### Mean nearest-neighbour distance and electron affinity for a set of single layers

Using SIESTA 5.4.2 with LDA, mean nearest-neighbour distance and electron affinity were computed for 16 single layers, and these values make up the table below.

```
crystal       mean nearest-neighbour distance (Å)  electron affinity (eV)
MnBi2Te4                                   2.9514                   4.365
Cu2WS4                                     2.2445                   4.147
GaIn2Se2S                                  2.4867                   4.270
ZrPtSnSe6                                  2.5707                   5.176
SiS2                                       2.3020                   5.090
Tl2Se                                      2.9749                   3.501
HfSn2S6                                    2.5470                   5.934
SnSeS                                      2.6277                   5.512
Hf2SnS6                                    2.4960                   5.731
HfSn3S8                                    2.5467                   5.998
Sn4Se5S3                                   2.6363                   5.556
SnPb2O3                                    2.2385                   2.155
ScGaS3                                     2.3315                   5.855
Sn2SeS3                                    2.5993                   5.459
Ta2ZnS4                                    2.4617                   5.510
Zn3Si2PbCl18                               2.3167                   6.425
```

Of all entries, Tl2Se shows the largest mean nearest-neighbour distance (2.9749 Å), while SnPb2O3 shows the smallest (2.2385 Å). Comparing electron affinity with mean nearest-neighbour distance row by row, no consistent pattern appears.